The rows hold 7 crystals of three elements. Their minimum direct gap and maximum zone-centre phonon frequency without LO shift are calculated values, obtained with PBE+SOC in the unnamed plane-wave code.

```
crystal	structure	minimum direct gap (eV)	max. phonon at Γ, no LO shift (cm⁻¹)
NaAgTe	P4/nmm	0.20	135
NaCuTe	P4/nmm	0.43	157
Cd2SeS	P3m1	0.58	246
CsNaTe	P4/nmm	1.22	177
Zn2SeS	P3m1	1.28	285
NaLiTe	P4/nmm	1.99	348
Ca2SeS	P-6m2	2.80	220
```

No crystal in the table exceeds Ca2SeS in minimum direct gap, at 2.80 eV. None falls below NaAgTe, at 0.20 eV. Crystals with a higher maximum zone-centre phonon frequency without LO shift tend to have a larger minimum direct gap. One exception is Zn2SeS. Its maximum zone-centre phonon frequency without LO shift is higher than that of Ca2SeS, 285 cm⁻¹ against 220 cm⁻¹. Yet its minimum direct gap is smaller, 1.28 eV against 2.80 eV.